### Calculated outward shift of the neighbours and maximum shift of a host atom for point defects in crystals that contain tellurium

Entries: 10 point defects in crystals that contain tellurium. For each, outward shift of the neighbours and maximum shift of a host atom as calculated with PBEsol (VASP 6.6.1).

| crystal | crystal structure | defect | mean outward shift of neighbours (Å) | max. shift of a host atom (Å) |
|---|---|---|---|---|
| NiPtTe2 | R3m | Ni-on-Te antisite (next to 3 Ni), cell of 28 atoms | -0.38 | 0.51 |
| Cd6TeSe5 | Cm | Se vacancy (site 5 of 5), cell of 23 atoms | -0.24 | 1.23 |
| CdPbTe2 | R-3m | Cd-on-Te antisite, cell of 28 atoms | 0.05 | 0.14 |
| Sb2Te2S | – | Sb vacancy (6-fold site), sheet, cell of 34 atoms | -0.31 | 0.52 |
| Mg2CdHgTe4 | Pm | Te-on-Hg antisite, cell of 32 atoms | 0.19 | 0.31 |
| Cd2HgTe2Se | P3m1 | Hg-on-Se antisite, cell of 24 atoms | 0.15 | 0.30 |
| ScGeSbTe4 | – | Te-on-Sb antisite, sheet, cell of 28 atoms | 0.08 | 1.41 |
| BiSbTe3 | – | Sb-on-Te antisite (next to 4 Bi and 2 Sb), sheet, cell of 20 atoms | -0.06 | 0.07 |
| Zn3Cd2Te4Se | R3m | Zn-on-Te antisite (site 4 of 4), cell of 30 atoms | -0.06 | 0.15 |
| CdTe | zinc blende | Te-on-Cd antisite, cell of 32 atoms | 0.17 | 0.29 |

Outward shift of the neighbours versus maximum shift of a host atom: no discernible pattern.